# Volume per atom and shear modulus of crystals of three elements

The volume per atom and shear modulus of 8 crystals of three elements are shown below. They were computed with VASP at the LDA level.

| crystal | structure | volume per atom (Å³) | shear modulus (GPa) |
|---|---|---|---|
| SnSiO4 | Cmmm | 9.749 | 134 |
| HfTiN2 | P4/mmm | 10.242 | 192 |
| Hf4CN3 | Pm-3m | 11.334 | 193 |
| TiZnNi2 | Heusler | 11.759 | 58 |
| Au4S3O3 | C2 | 16.240 | 28 |
| Al3As2P | P3m1 | 21.685 | 43 |
| MgHgSe2 | P-4m2 | 26.716 | 15 |
| KNaTe | P4/nmm | 32.201 | 11 |

The volume per atom of KNaTe is 32.201 Å³. This is the largest value in the table. The volume per atom of SnSiO4 is the smallest, at 9.749 Å³. The table shows a tendency. The larger the volume per atom, the lower the shear modulus, in most cases. Hf4CN3 goes against this tendency when set beside SnSiO4. Its volume per atom is larger (11.334 Å³ against 9.749 Å³). Its shear modulus is higher (193 GPa against 134 GPa). Volumes calculated with LDA are usually slightly smaller than measured, so the densities come out slightly too high.